# Calculated effective hole mass and minimum direct gap, crystals that contain nitrogen

The table covers 10 crystals that contain nitrogen. Their effective hole mass and minimum direct gap were not measured but calculated, using PW91 as implemented in SIESTA 5.4.2. All crystal structures came from an earlier relaxation with PBEsol. Unlike the other columns, the mean atomic mass came directly from the formula of each crystal.

| crystal | hole mass (mₑ) | minimum direct gap (eV) | mean atomic mass (u) |
|---|---|---|---|
| Si3N4 (P31c) | 1.39 | 4.700 | 20.0 |
| AlGaB2N4 (Amm2) | 0.64 | 3.280 | 21.8 |
| ScGaN2 (R-3m) | 0.63 | 2.900 | 35.7 |
| Sc2AlInN4 (R3m) | 0.61 | 1.616 | 36.0 |
| AlB2PN2 (Cm) | 0.51 | 1.609 | 17.9 |
| ScAlN2 (R-3m) | 0.48 | 2.571 | 25.0 |
| Y2Sc2Al3N7 (Cm) | 0.47 | 1.456 | 31.9 |
| Sr3AsN (Pnma) | 0.44 | 0.735 | 70.4 |
| YScAlN3 (I4mm) | 0.39 | 0.480 | 33.8 |
| ScAlGaN3 (I4mm) | 0.33 | 0.800 | 30.6 |

The minimum direct gap was largest for Si3N4 and smallest for YScAlN3, with values of 4.700 eV and 0.480 eV. Where the minimum direct gap was larger, the effective hole mass was mostly larger too. An example that did not follow was ScAlN2 against Sc2AlInN4. The minimum direct gap was 2.571 eV for ScAlN2 and 1.616 eV for Sc2AlInN4, yet the effective hole mass of ScAlN2 (0.48 mₑ) was smaller than that of Sc2AlInN4 (0.61 mₑ).